## Calculated mean nearest-neighbour distance and minimum direct gap of single layers

The following table holds the mean nearest-neighbour distance and minimum direct gap of 12 single layers. The values come from calculations in VASP with r2SCAN+D3(BJ).

```
crystal       mean nearest-neighbour distance (Å)  minimum direct gap (eV)
ZrPt2Te3Se3                                2.5916                     0.65
ZrSe3                                      2.5391                     1.02
ZrHf2Se5S                                  2.6220                     1.08
ZrSn2Se3S3                                 2.5994                     1.20
WS3                                        2.1948                     1.29
Bi3SbTeSe3S2                               2.8151                     1.37
In2Te5                                     2.8121                     1.58
W3TeSe2S3                                  2.4743                     1.74
W3MoS8                                     2.4044                     1.90
GaIn3Se4                                   2.5714                     2.07
In4Se3S                                    2.5997                     2.16
InSbS                                      2.6211                     2.17
```

The mean nearest-neighbour distance is largest for Bi3SbTeSe3S2, at 2.8151 Å, and smallest for WS3, at 2.1948 Å. The minimum direct gap and the mean nearest-neighbour distance appear unrelated in these data.